This section reports minimum direct gap, volume per atom and effective electron mass of 8 crystals of three elements, computed with PBEsol in SIESTA. Unlike the other columns, the mean atomic mass is obtained from the formula and not computed.

| crystal | structure | minimum direct gap (eV) | volume per atom (Å³) | electron mass (mₑ) | mean atomic mass (u) |
|---|---|---|---|---|---|
| AgAuI2 | P3m1 | 0.414 | 34.1 | 0.07 | 139.66 |
| AlIn2As3 | Imm2 | 0.386 | 26.6 | 0.03 | 80.23 |
| Ga4InN5 | R3m | 0.614 | 12.3 | 0.10 | 46.37 |
| MgZn5S6 | P3m1 | 2.353 | 20.1 | 0.18 | 45.30 |
| KNbO3 | R3m | 2.781 | 12.9 | 0.56 | 36.00 |
| MgZr2O5 | Cmcm | 4.376 | 13.5 | 1.46 | 35.84 |
| Al2GaN3 | P3m1 | 3.088 | 10.9 | 0.37 | 27.62 |
| ZnCO3 | R-3c | 4.790 | 9.3 | 0.70 | 25.08 |

- Of the crystals listed, MgZr2O5 has the largest effective electron mass, at 1.46 mₑ, and AlIn2As3 the smallest, at 0.03 mₑ.
- In general, the minimum direct gap is larger where the effective electron mass is larger. The relation is a tendency, not a rule.
- KNbO3 and Al2GaN3 do not follow this tendency. KNbO3 has the larger effective electron mass (0.56 mₑ against 0.37 mₑ), but its minimum direct gap (2.781 eV) is smaller than that of Al2GaN3 (3.088 eV).